This brief records the distance to the site's neighbours and change in volume per atom calculated for 7 point defects in crystals that contain aluminium. All values came from PBEsol calculations run in GPAW.

```
crystal	crystal structure	defect	mean distance to neighbours (Å)	change in volume (%)
Ti3AlC2	P6_3/mmc	5.56% Mo	2.06	-0.47
AlB3P4	P-4m2	12.5% Se	2.15	2.08
ScAlN2	R-3m	12.5% Si	2.41	13.26
AlAs	zinc blende	6.25% Sn	2.66	1.60
NbAl2Ru2WMo2	P-4m2	12.5% Zn	2.67	-0.12
TiAl3	I4/mmm	Ge-doped, cell of 36 atoms	2.82	-0.29
AlGa	R-3m	Ge-doped, cell of 32 atoms	2.89	0.34
```

The distance to the site's neighbours and the change in volume per atom showed no evident connection across these crystals. Across the table, the distance to the site's neighbours ranged from 2.06 Å for Ti3AlC2 with 5.56% Mo to 2.89 Å for Ge-doped AlGa.